The table below lists the effective hole mass, band gap and effective electron mass of 12 crystals of space group Cm. I calculated all values with PBE in VASP.

| crystal | hole mass (mₑ) | band gap (eV) | electron mass (mₑ) |
|---|---|---|---|
| Ga4As3P | 0.08 | 0.5 | 0.03 |
| Cd4Te3Se | 0.14 | 0.4 | 0.05 |
| Al2Ga4Sb2AsP3 | 0.14 | 0.4 | 0.07 |
| Al3In2As4P | 0.40 | 0.8 | 0.07 |
| Zn4CdTe2Se2S | 0.19 | 0.8 | 0.08 |
| Zn3Be2Te3S2 | 0.27 | 0.5 | 0.17 |
| Al4As3F3 | 0.30 | 1.9 | 0.20 |
| Si3Ge2 | 0.16 | 0.5 | 0.23 |
| Y2In3BP6 | 0.37 | 0.3 | 0.32 |
| Al2GaInSiO8 | 2.94 | 2.2 | 0.37 |
| Cs4TeSe5 | 2.27 | 0.8 | 0.55 |
| MnSiCO | 1.20 | 1.2 | 1.67 |

Crystals with a larger effective hole mass mostly turn out to have a larger effective electron mass as well. The tendency does not hold for Al3In2As4P compared with Si3Ge2. Although the effective hole mass of Al3In2As4P is larger (0.40 mₑ against 0.16 mₑ), its effective electron mass, 0.07 mₑ, is smaller than the 0.23 mₑ of Si3Ge2.